## Young's modulus and product of resistivity and mean free path of crystals that contain tantalum: calculated values

Below, 8 crystals that contain tantalum are listed together with their Young's modulus and product of resistivity and mean free path, which were obtained from PBEsol calculations in the unnamed code.

| crystal | structure | Young's modulus (GPa) | resistivity × mean free path (×10⁻¹⁶ Ω m²) |
|---|---|---|---|
| TaAlNiIr | P4mm | 291.49 | 9.43 |
| ZrTaNbRu3 | P4mm | 193.49 | 9.35 |
| TaAlIr2 | P4/mmm | 366.49 | 8.98 |
| TaNbW2 | Cmm2 | 250.08 | 7.46 |
| TiTa2Mo3 | P4/mmm | 155.38 | 5.57 |
| HfTaC | R3m | 154.36 | 10.32 |
| TaVMoP3 | P3m1 | 334.90 | 17.22 |
| TaRuGe | P-6m2 | 250.55 | 9.74 |

The values show no evident connection between the Young's modulus and the product of resistivity and mean free path. The lowest Young's modulus was calculated for HfTaC and the highest for TaAlIr2, with values of 154.36 GPa and 366.49 GPa respectively. A clear difference in product of resistivity and mean free path is found between TiTa2Mo3 (5.57 ×10⁻¹⁶ Ω m²) and HfTaC (10.32 ×10⁻¹⁶ Ω m²), despite a nearly identical Young's modulus of 155.38 GPa and 154.36 GPa.